The table below lists the maximum atomic spin moment and gap between filled and empty levels of 8 point defects in crystals that contain niobium, as they were calculated with PBEsol in CP2K. The crystal structures had been relaxed beforehand with r2SCAN.

| crystal | crystal structure | defect | max. spin moment of an atom (μB) | gap between filled and empty levels (eV) |
|---|---|---|---|---|
| Cs3NbO8 | I-42m | Cs vacancy (12-fold site), cell of 47 atoms | 0.114 | 0.0 |
| LaNbO4 | I4_1/a | 25% Hf | 0.144 | 0.0 |
| KNbO3 | Amm2 | N-doped, cell of 40 atoms | 0.794 | 0.3 |
| LiNbCl6 | R-3 | W-doped, cell of 32 atoms | 0.778 | 0.0 |
| LiNbO3 | R3c | Pb-doped, cell of 40 atoms | 0.186 | 0.0 |
| YNbO4 | C2/c | 3.12% N | 0.759 | 0.6 |
| Ta2NbVO10 | Pm | 5% N | 0.741 | 0.0 |
| Ta2NbSbO10 | Cm | 10% N | 0.846 | 0.6 |

Where the maximum atomic spin moment was larger, the gap between filled and empty levels was mostly larger too. This did not hold for N-doped KNbO3 and YNbO4 with 3.12% N. The maximum atomic spin moment of N-doped KNbO3 was larger (0.794 μB against 0.759 μB), while its gap between filled and empty levels was smaller (0.3 eV against 0.6 eV).